# Crystals that contain phosphorus: density and volume per atom

Calculations with PET-MAD-S 1.6+D3(BJ) in UPET give the density and volume per atom of the 18 crystals that contain phosphorus listed here. Mean atomic masses are given for reference. They follow from the chemical formulas and are not results of the calculations.

| crystal | structure | density (g/cm³) | mean atomic mass (u) | volume per atom (Å³) |
|---|---|---|---|---|
| Ga3CuP2Te2 | P-4m2 | 5.281 | 73.7 | 23.2 |
| InBPN | P3m1 | 5.170 | 42.7 | 13.7 |
| LuAgPF | R3m | 8.521 | 83.2 | 16.2 |
| Al3GaAsP3 | R3m | 3.190 | 39.8 | 20.7 |
| AlGa2P3 | P6_3mc | 3.576 | 43.2 | 20.1 |
| Ti2AsPCl2 | Pm | 3.714 | 45.4 | 20.3 |
| NiSi3P4 | I-42m | 3.261 | 33.4 | 17.0 |
| Al3Ga3Sb2As3P | Cm | 4.564 | 65.8 | 23.9 |
| AlInP2 | R3m | 3.726 | 50.9 | 22.7 |
| GaIn5P6 | P31m | 4.711 | 69.1 | 24.4 |
| Al7Sb4P3 | R3m | 3.639 | 54.9 | 25.1 |
| Al3Sb2P | I-4m2 | 3.805 | 59.2 | 25.9 |
| AlPS4 | P-42c | 2.131 | 31.0 | 24.2 |
| Al2Ga3InP6 | R3 | 3.732 | 47.0 | 20.9 |
| Na3PS4 | I-43m | 2.324 | 28.5 | 20.4 |
| AgAu2PSe4 | I-42m | 7.319 | 106.1 | 24.1 |
| Al3AsP2 | Imm2 | 2.873 | 36.3 | 21.0 |
| AlGa5P6 | Cm | 3.889 | 46.8 | 20.0 |

As a rule, the crystals with the higher mean atomic mass are also those whose density is higher. Al7Sb4P3 and InBPN go against this tendency. The mean atomic mass of Al7Sb4P3 is higher (54.9 u against 42.7 u), while its density is lower: 3.639 g/cm³ against 5.170 g/cm³. Despite heavier atoms, Al7Sb4P3 has the lower density, since they take up more space (25.1 Å³ per atom against 13.7 Å³ for InBPN). With density defined as mean atomic mass over volume per atom, the volume difference settles the comparison. Grouping the table shows a mean density of 3.513 g/cm³ among the 10 crystals that contain aluminium and of 5.038 g/cm³ among the remainder. Among these crystals, the density is highest for LuAgPF and lowest for AlPS4, at 8.521 g/cm³ and 2.131 g/cm³ respectively.